Below are PBE results for 13 films that contain nickel. The calculations were run in GPAW 26.7.0 and give the work function and density of states near the Fermi level of each crystal.

\begin{tabular}{lrrrr}
\hline
crystal & crystal structure & film & work function (eV) & DOS within 0.2 eV of the Fermi level (states/eV per atom) \\
\hline
TiNiGe2(110) & – & 10 Å, Ni at the surface & 4.45 & 0.653 \\
TiAlNi2(110) & Heusler & 6.3 Å & 4.18 & 0.635 \\
Ni3CuSn2(001) & Immm & 19.1 Å & 4.43 & 0.671 \\
TiNiCu(110) & I4mm & 11.1 Å & 4.52 & 0.645 \\
Co2NiB3(100) & – & 8 Å, Ni at the surface & 4.55 & 0.446 \\
NiCuRu(110) & I4mm & 7.3 Å & 4.77 & 1.307 \\
VNiPt(010) & Imm2 & 3.7 Å & 4.64 & 2.135 \\
GaNi2As(100) & Pmn2\_1 & 5.2 Å & 4.66 & 0.688 \\
NiPtSiGe(110) & P4mm & 9.5 Å & 4.72 & 0.262 \\
Ni2AsI(11-20) & P-6m2 & 7.5 Å & 4.61 & 0.630 \\
BaNiCuAs2(100) & I-4m2 & 6.3 Å & 3.57 & 0.835 \\
AlNi(10-10) & R-3m & 6.3 Å & 4.32 & 0.641 \\
TaNi2(110) & – & 11 Å, Ni at the surface & 4.73 & 0.580 \\
\hline
\end{tabular}

Density of states near the Fermi level and work function show no clear relation in this table. The density of states near the Fermi level of VNiPt(010) is the highest in this set, at 2.135 states/eV per atom. At the other end, NiPtSiGe(110) has a density of states near the Fermi level of 0.262 states/eV per atom.